**Density of states near the Fermi level and maximum atomic spin moment of crystals of space group Pmmm from calculation**

The density of states near the Fermi level and maximum atomic spin moment shown in the table for 9 crystals of space group Pmmm are not measured but computed, using PBEsol as implemented in Quantum ESPRESSO 7.5.

```
crystal	DOS within 0.2 eV of the Fermi level (states/eV per atom)	max. spin moment of an atom (μB)
Mn2Ni4AuPd	0.833	3.45
Mn2Ni4PdPt	0.977	3.27
Mn2CoNi4Pd	1.092	2.96
Fe2CoPd	1.014	2.78
Mn3Ga2Co3N2	0.872	1.05
Co3Ag	1.082	1.76
MnFe3Ni2Pt2	0.989	3.06
SrCaCo2O5	0.621	2.03
CaFePb2O4	0.262	2.64
```

Comparing the maximum atomic spin moment with the density of states near the Fermi level across the table, we find no consistent pattern connecting them. The density of states near the Fermi level ranges from 0.262 states/eV per atom for CaFePb2O4 up to 1.092 states/eV per atom for Mn2CoNi4Pd, so these two crystals mark the lowest and the highest density of states near the Fermi level in the table.